**Values of distance to the site's neighbours, change in volume per atom and substitution energy for silver-doped crystals**

Here 9 silver-doped crystals are listed with distance to the site's neighbours, change in volume per atom and substitution energy. These values were calculated in UPET with PET-OMat-S.

```
crystal    crystal structure                      defect  mean distance to neighbours (Å)  change in volume (%)  substitution energy (eV)
ZnCdO2                  P3m1  Ag-doped, cell of 32 atoms                             2.23                 -0.27                      2.66
Al2CdSe4                 I-4  Ag-doped, cell of 35 atoms                             2.68                 -0.04                      1.25
Ta3Au                  Pm-3n  Ag-doped, cell of 32 atoms                             2.93                  0.06                      1.20
TaC                rock salt  Ag-doped, cell of 54 atoms                             2.34                  0.74                      5.18
Au2PdSn3                R-3c  Ag-doped, cell of 24 atoms                             2.91                  1.36                      0.88
TiTa2NbC4                R3m  Ag-doped, cell of 32 atoms                             2.32                  1.63                      6.67
GaCuSe2                I-42d  Ag-doped, cell of 32 atoms                             2.60                  1.68                      0.23
ZnAl4Cu                 I422  Ag-doped, cell of 24 atoms                             2.70                  2.54                      0.61
CaMgF4                  Cmmm  Ag-doped, cell of 24 atoms                             2.30                  3.76                      7.02
```

The substitution energy and the distance to the site's neighbours tend to move in opposite directions in this table. The tendency fails for Ag-doped Ta3Au and Ag-doped GaCuSe2. The substitution energy is 1.20 eV for Ag-doped Ta3Au and 0.23 eV for Ag-doped GaCuSe2. The distance to the site's neighbours is 2.93 Å for Ag-doped Ta3Au and 2.60 Å for Ag-doped GaCuSe2, so that of Ag-doped Ta3Au is larger.